Values of minimum direct gap, surface energy and ionisation energy for 11 films that contain calcium are given below. They were calculated with the unnamed code at the r2SCAN+rVV10 level.

\begin{tabular}{lrrrrr}
\hline
crystal & crystal structure & film & minimum direct gap (eV) & surface energy (J/m²) & ionisation energy (eV) \\
\hline
BaSrCa2Sb2O(100) & I4mm & 4.8 Å & 0.878 & 0.9 & 2.4 \\
Sr2Ca2BiSbO(100) & I4mm & 9.5 Å & 0.176 & 1.0 & 2.7 \\
Ca4P2O(100) & I4/mmm & 11.3 Å & 0.342 & 1.1 & 3.0 \\
Ca4As2O(100) & I4/mmm & 4.5 Å & 1.226 & 0.9 & 3.3 \\
SrCaCu2P2(11-20) & P-3m1 & 4.0 Å & 1.164 & 1.2 & 3.5 \\
Ca2PtO4(100) & Pbam & 8.6 Å & 0.634 & 2.2 & 4.4 \\
Ca2PbO4(010) & Pbam & 19.8 Å & 2.219 & 1.4 & 5.2 \\
Ca2SnO4(100) & Pbam & 8.6 Å & 2.069 & 2.0 & 5.8 \\
CaSnO3(11-20) & R-3 & 5.5 Å & 2.873 & 1.4 & 6.3 \\
CaClF(11-20) & P6\_3/mmc & 5.9 Å & 5.632 & 0.8 & 6.9 \\
CaF2(110) & fluorite & 15.1 Å & 6.488 & 0.9 & 7.1 \\
\hline
\end{tabular}

The minimum direct gap ranges from 0.176 eV for Sr2Ca2BiSbO(100) to 6.488 eV for CaF2(110). Crystals with a higher ionisation energy mostly have a larger minimum direct gap as well.

Compare Ca4P2O(100) with BaSrCa2Sb2O(100). The ionisation energy is 3.0 eV for Ca4P2O(100) and 2.4 eV for BaSrCa2Sb2O(100). The minimum direct gap is 0.342 eV for Ca4P2O(100) and 0.878 eV for BaSrCa2Sb2O(100), so Ca4P2O(100) has the smaller minimum direct gap despite its higher ionisation energy. Ca2PtO4(100) is another exception. It has the higher ionisation energy (4.4 eV against 3.3 eV for Ca4As2O(100)), but its minimum direct gap is smaller: 0.634 eV against 1.226 eV. Mean minimum direct gap: 1.302 eV for the 8 crystals that contain oxygen, 4.428 eV for the rest.